# Band gap and mean nearest-neighbour distance of crystals that contain aluminium, calculated values

For 10 crystals that contain aluminium, the band gap and mean nearest-neighbour distance listed here were obtained from calculations with r2SCAN, carried out in VASP.

| crystal | band gap (eV) | mean nearest-neighbour distance (Å) |
|---|---|---|
| Y2AlGaN4 (Cm) | 1.69 | 1.9906 |
| YScAlInN4 (Pm) | 1.82 | 2.0970 |
| AlCuS2 (Pmn2_1) | 0.58 | 2.2198 |
| AlIn3Sb2N2 (Cmm2) | 0.00 | 2.2312 |
| AlCu2Ru (Heusler) | 0.00 | 2.5434 |
| Ti4Al3CoCu8 (P4/mmm) | 0.00 | 2.5523 |
| Al4W (Cm) | 0.00 | 2.6084 |
| Al3SbAs2 (P2/m) | 0.00 | 2.6667 |
| Al2Pt9Ge (P-3m1) | 0.00 | 2.7410 |
| Ti5Al10Ru (P4mm) | 0.00 | 2.7437 |

- Of the crystals in the table, Ti5Al10Ru has the largest mean nearest-neighbour distance, at 2.7437 Å, and Y2AlGaN4 the smallest, at 1.9906 Å.
- In general, a larger band gap is accompanied by a smaller mean nearest-neighbour distance, though the relation is not strict.
- An exception is found in YScAlInN4 and Y2AlGaN4. The band gap of YScAlInN4 is larger (1.82 eV against 1.69 eV), but its mean nearest-neighbour distance, at 2.0970 Å, is larger than that of Y2AlGaN4, at 1.9906 Å.